## Table of mean nearest-neighbour distance, minimum direct gap and elastic constant C12 for crystals of space group P-43m

The table lists 11 crystals of space group P-43m with their mean nearest-neighbour distance, minimum direct gap and elastic constant C12. We calculate all values with r2SCAN in GPAW.

```
crystal   mean nearest-neighbour distance (Å)  minimum direct gap (eV)  C12 (GPa)
Li3SbTe4                                 2.77                     1.19          2
ZnCd3Te4                                 2.72                     1.29         36
ZnCd3Se4                                 2.54                     1.17         48
Al4SbAs3                                 2.50                     1.13         51
ZnCd3S4                                  2.42                     1.72         57
Al4As3P                                  2.42                     1.71         59
Li3SbS4                                  2.42                     3.21          2
Si3Ge5                                   2.41                     0.75         51
Si7Sn                                    2.40                     0.41         56
Si7Ge                                    2.37                     0.60         59
SnC7                                     1.71                     1.66        152
```

The table shows a trend. The mean nearest-neighbour distance is usually smaller in crystals whose elastic constant C12 is higher. Li3SbS4 has an elastic constant C12 of 2 GPa and a mean nearest-neighbour distance of 2.42 Å. ZnCd3Se4 has a higher elastic constant C12, 48 GPa. Its mean nearest-neighbour distance, 2.54 Å, is nonetheless larger. This pair goes against the trend. Al4As3P and Si7Sn give one more counterexample. Here Al4As3P has the higher elastic constant C12: 59 GPa versus 56 GPa. But the mean nearest-neighbour distance of Al4As3P is 2.42 Å, and that value is larger than the 2.40 Å of Si7Sn. The series ZnCd3S4 57 GPa, ZnCd3Se4 48 GPa, ZnCd3Te4 36 GPa changes one element down a group. The elastic constant C12 shrinks at every step. Group the crystals. Those that contain antimony (3 of them) average 18 GPa in elastic constant C12. The remaining ones average 65 GPa.